The table lists the mean nearest-neighbour distance and density of 14 crystals that contain tungsten, as calculated with r2SCAN in VASP.

```json
[
  {"crystal": "W2B (Pbcn)", "mean nearest-neighbour distance (Å)": 2.144, "density (g/cm³)": 16.04},
  {"crystal": "Ru2W3Mo (Amm2)", "mean nearest-neighbour distance (Å)": 2.704, "density (g/cm³)": 15.43},
  {"crystal": "W5MoN6 (Imm2)", "mean nearest-neighbour distance (Å)": 2.150, "density (g/cm³)": 14.66},
  {"crystal": "Ta2NbWC4 (P-6m2)", "mean nearest-neighbour distance (Å)": 2.232, "density (g/cm³)": 12.66},
  {"crystal": "W3Si4 (I4/mmm)", "mean nearest-neighbour distance (Å)": 2.576, "density (g/cm³)": 11.44},
  {"crystal": "ZrWN2 (P-6)", "mean nearest-neighbour distance (Å)": 2.101, "density (g/cm³)": 10.69},
  {"crystal": "Nb3WMo2C3 (P3m1)", "mean nearest-neighbour distance (Å)": 2.151, "density (g/cm³)": 9.61},
  {"crystal": "MgWPb2O6 (Fm-3m)", "mean nearest-neighbour distance (Å)": 2.119, "density (g/cm³)": 9.41},
  {"crystal": "VW3Si7Ge (Cm)", "mean nearest-neighbour distance (Å)": 2.584, "density (g/cm³)": 8.97},
  {"crystal": "Zr2PdWSi4 (Pm)", "mean nearest-neighbour distance (Å)": 2.552, "density (g/cm³)": 7.62},
  {"crystal": "WSi2GeO8 (Pmmm)", "mean nearest-neighbour distance (Å)": 1.817, "density (g/cm³)": 6.65},
  {"crystal": "TiWO5 (C2)", "mean nearest-neighbour distance (Å)": 1.851, "density (g/cm³)": 6.58},
  {"crystal": "Ti2WSi5Ge (C2)", "mean nearest-neighbour distance (Å)": 2.539, "density (g/cm³)": 6.49},
  {"crystal": "WSe3 (P4/ncc)", "mean nearest-neighbour distance (Å)": 2.350, "density (g/cm³)": 5.81}
]
```

In the present data, the density and the mean nearest-neighbour distance are not related in any evident way.